## Density and mean nearest-neighbour distance of crystals that contain cadmium

Calculations with r2SCAN+D4, performed in the unnamed code, provide the density and mean nearest-neighbour distance of the 7 crystals that contain cadmium tabulated below. No calculation is involved in the mean atomic mass, which is fixed by the chemical formula.

| crystal | structure | density (g/cm³) | mean nearest-neighbour distance (Å) | mean atomic mass (u) |
|---|---|---|---|---|
| MgZn3Cd2O6 | P31m | 5.7 | 1.986 | 45.1 |
| MgZn4CdSe6 | P3m1 | 5.0 | 2.478 | 72.7 |
| CdBrCl | Cm | 4.6 | 2.687 | 75.9 |
| Cd4SeS3 | P-43m | 5.0 | 2.553 | 78.1 |
| CdHgTeS | R3m | 6.5 | 2.613 | 118.2 |
| Mg2CdHg2Te5 | C222 | 5.8 | 2.803 | 120.0 |
| CdHg3Te4 | P-4m2 | 7.3 | 2.831 | 153.1 |

- In general, the mean nearest-neighbour distance is larger where the mean atomic mass is higher.
- The trend does not hold for all pairs. The mean atomic mass of Cd4SeS3 is higher than that of CdBrCl (78.1 u against 75.9 u), but its mean nearest-neighbour distance is smaller (2.553 Å against 2.687 Å).
- Among the entries, CdHg3Te4 has the largest mean nearest-neighbour distance, at 2.831 Å, and MgZn3Cd2O6 has the smallest mean nearest-neighbour distance, at 1.986 Å.